Crystals of space group Cmcm and their calculated mean nearest-neighbour distance and density

I ran MACE-MPA-0 calculations in MACE for 12 crystals of space group Cmcm, and the table gives the resulting mean nearest-neighbour distance and density. The mean atomic mass is not a result of the calculations. It follows directly from the formula.

| crystal | mean atomic mass (u) | mean nearest-neighbour distance (Å) | density (g/cm³) |
|---|---|---|---|
| Li2SO4 | 16 | 1.653 | 2.532 |
| NiC | 35 | 1.699 | 7.262 |
| MgCrO4 | 23 | 1.730 | 3.047 |
| LiZnF3 | 26 | 2.031 | 3.951 |
| Hf3N2O3 | 76 | 2.094 | 8.962 |
| La3NbO7 | 57 | 2.178 | 6.162 |
| ScBiSO2 | 64 | 2.323 | 6.516 |
| V3Mo | 62 | 2.594 | 7.400 |
| ZrCu2 | 73 | 2.636 | 7.639 |
| LaCrGe2 | 84 | 2.673 | 6.440 |
| Ta3Mo | 160 | 2.806 | 15.125 |
| CsAuSe | 136 | 2.856 | 5.830 |

Of the crystals listed, CsAuSe has the largest mean nearest-neighbour distance, at 2.856 Å, while Li2SO4 has the smallest, at 1.653 Å. There is a general tendency for the mean atomic mass to be higher in crystals whose mean nearest-neighbour distance is larger, with some departures. One departure from the trend: V3Mo has a larger mean nearest-neighbour distance than Hf3N2O3 (2.594 Å versus 2.094 Å), while its mean atomic mass is lower (62 u versus 76 u).